### Computed distance to the site's neighbours, change in volume per atom and maximum gap near the Fermi level for antimony-doped crystals

The table below gives calculated values of the distance to the site's neighbours, change in volume per atom and maximum gap near the Fermi level for 7 antimony-doped crystals. All calculations used GFN1-xTB as implemented in tblite.

| crystal | crystal structure | defect | mean distance to neighbours (Å) | change in volume (%) | max. gap near the Fermi level (eV) |
|---|---|---|---|---|---|
| Si3Ge | R3m | Sb-doped, +4.5% biaxial strain in the (0001) plane, cell of 28 atoms | 2.68 | -0.156 | 0.2 |
| Ge | P4_32_12 | Sb-doped, cell of 24 atoms | 2.70 | 1.219 | 0.4 |
| SiGe | wurtzite | Sb-doped, cell of 36 atoms | 2.64 | 0.412 | 0.5 |
| WMoSe3S | Cm | Sb-doped, cell of 24 atoms | 2.79 | -1.771 | 0.7 |
| WMo3Se4S4 | R3m | Sb-doped, cell of 24 atoms | 2.84 | -2.362 | 0.9 |
| SiC | P6_3mc | Sb-doped, +1.2% biaxial strain in the (0001) plane, cell of 32 atoms | 2.20 | 1.536 | 1.5 |
| C | diamond | Sb-doped, +0.5% biaxial strain in the (111) plane, cell of 32 atoms | 1.93 | 6.692 | 2.6 |

At 2.84 Å, the distance to the site's neighbours of Sb-doped WMo3Se4S4 is the largest in the table. That of Sb-doped C, 1.93 Å, is the smallest. Crystals with a larger change in volume per atom tend to have a smaller distance to the site's neighbours. Exceptions do occur. Sb-doped Ge has a larger change in volume per atom than Sb-doped Si3Ge (1.219 % against -0.156 %), yet its distance to the site's neighbours is larger (2.70 Å against 2.68 Å).